# Lithium-doped crystals: maximum gap near the Fermi level, substitution energy and change in volume per atom

The table lists 11 lithium-doped crystals. For each, it gives the maximum gap near the Fermi level, substitution energy and change in volume per atom. All values were calculated with PBE in VASP 6.6.1.

| crystal | crystal structure | defect | max. gap near the Fermi level (eV) | substitution energy (eV) | change in volume (%) |
|---|---|---|---|---|---|
| SrMgF4 | Cmc2_1 | Li-doped, cell of 24 atoms | 6.8 | 5.31 | -0.7 |
| Mg3ZnO4 | Cmmm | Li-doped, cell of 32 atoms | 3.6 | 0.25 | -0.9 |
| Mg2TiGeO6 | R3 | Li-doped, cell of 40 atoms | 3.2 | 3.55 | 0.2 |
| Mg2ZnO3 | C2/c | Li-doped, cell of 36 atoms | 2.9 | 0.00 | -0.9 |
| MgZnGe2O6 | R3 | Li-doped, cell of 40 atoms | 2.8 | 3.43 | -0.3 |
| MgZnO2 | Pm | Li-doped, cell of 24 atoms | 2.6 | 0.02 | -1.4 |
| CdSiO3 | R32 | Li-doped, cell of 40 atoms | 2.0 | -1.60 | -1.9 |
| BaNaPdH3 | P6_3/mmc | Li-doped, cell of 36 atoms | 1.4 | -0.24 | -1.8 |
| ZnTe | zinc blende | Li-doped, cell of 32 atoms | 1.2 | -0.13 | -0.2 |
| NaBiO3 | R-3 | Li-doped, cell of 30 atoms | 1.0 | -0.04 | -2.0 |
| HgTe | P3_221 | Li-doped, cell of 24 atoms | 0.4 | -0.75 | -3.6 |

Among these crystals, Li-doped Mg2TiGeO6 has the largest change in volume per atom. Li-doped HgTe has the smallest one. There is a trend here. Where the change in volume per atom is larger, the substitution energy is mostly higher as well. Li-doped ZnTe and Li-doped Mg3ZnO4 break this trend. Li-doped ZnTe has the larger change in volume per atom of the two, -0.2 % against -0.9 %. Yet its substitution energy is lower: -0.13 eV against 0.25 eV. Group the crystals by whether they contain magnesium. The 6 that do average -0.7 % in change in volume per atom. The others average -1.9 %.